**Layer spacing and energy above the bulk for sheets that contain tin: calculated values**

The table below gives the layer spacing and energy above the bulk of 10 sheets that contain tin, as calculated with rev-vdW-DF2 in VASP.

| crystal | form | layer spacing (Å) | energy above the bulk (J/m²) |
|---|---|---|---|
| ZnSnS2 | 2 layers | 7.77 | 0.29 |
| SnSeS | 5 layers | 5.97 | 0.31 |
| PtSnS4 | 2 layers | 5.57 | 0.31 |
| SnPbO2 | 5 layers | 5.02 | 0.78 |
| Sn4SeS3 | 2 layers | 11.38 | 0.51 |
| CuSn3O4 | 2 layers | 4.83 | 0.33 |
| SiSnPbC | 3 layers | 8.50 | 0.33 |
| ZrHfSn2S8 | 2 layers | 5.90 | 0.31 |
| SnPbTe2 | 2 layers | 6.30 | 0.46 |
| SnSe | 4 layers | 5.83 | 0.46 |

Within this table, the energy above the bulk gives no clear indication of the layer spacing.